## Computed mean nearest-neighbour distance and maximum atomic spin moment of selected single layers

Listed here are 8 single layers with their mean nearest-neighbour distance and maximum atomic spin moment. I obtained every value from PBEsol calculations run in the unnamed plane-wave code.

```
crystal	mean nearest-neighbour distance (Å)	max. spin moment of an atom (μB)
VPd5Br2	2.66	0.95
Ga2Ni2S4Br3Cl	2.34	0.06
ZrVTeSe3	2.57	1.12
Hf2TiMoS8	2.44	0.35
CrCoS2Br2	2.32	2.51
Mn2TeSe	2.40	1.48
V2ReMoSeS7	2.35	0.51
LaCeTe6	3.15	0.62
```

At the top end of mean nearest-neighbour distance is LaCeTe6 with 3.15 Å. At the bottom end is CrCoS2Br2 with 2.32 Å. I see no clear relation between mean nearest-neighbour distance and maximum atomic spin moment in this table. CrCoS2Br2 and V2ReMoSeS7 have nearly the same mean nearest-neighbour distance (2.32 Å and 2.35 Å) but clearly different maximum atomic spin moment (2.51 μB and 0.51 μB).